Crystals that contain magnesium: computed densities of states near the Fermi level

We calculated densities of states near the Fermi level for 10 crystals that contain magnesium with LDA in FLEUR MaX-R8.1, and the results are collected in the table below. Before these calculations, the structures were relaxed with a different method, PBEsol. Unlike the other columns, mean atomic mass follows from the chemical formula alone.

<table>
<tr><th>crystal</th><th>mean atomic mass (u)</th><th>DOS within 0.2 eV of the Fermi level (states/eV per atom)</th></tr>
<tr><td>MgTiH3 (Cmcm)</td><td>15</td><td>0.3</td></tr>
<tr><td>MgAl2 (cubic Laves)</td><td>26</td><td>0.3</td></tr>
<tr><td>MgNi3C (Pm-3m)</td><td>42</td><td>0.9</td></tr>
<tr><td>LiY2MgNi (Cmmm)</td><td>54</td><td>0.7</td></tr>
<tr><td>MgNi4Ge (P-6m2)</td><td>55</td><td>0.6</td></tr>
<tr><td>YMg (CsCl type)</td><td>57</td><td>1.2</td></tr>
<tr><td>MgPd (CsCl type)</td><td>65</td><td>0.4</td></tr>
<tr><td>Mg2Pb (antifluorite)</td><td>85</td><td>0.1</td></tr>
<tr><td>Y2MgNiAu (Cmmm)</td><td>92</td><td>0.7</td></tr>
<tr><td>Mg2CdBi2 (P-3m1)</td><td>116</td><td>0.3</td></tr>
</table>

The highest density of states near the Fermi level in the table belongs to YMg, at 1.2 states/eV per atom, and the lowest to Mg2Pb, at 0.1 states/eV per atom. Knowing the density of states near the Fermi level of a crystal here tells you little about its mean atomic mass. Crystals that contain yttrium (3 of them) average 0.9 states/eV per atom in density of states near the Fermi level, compared with 0.4 states/eV per atom for the remainder.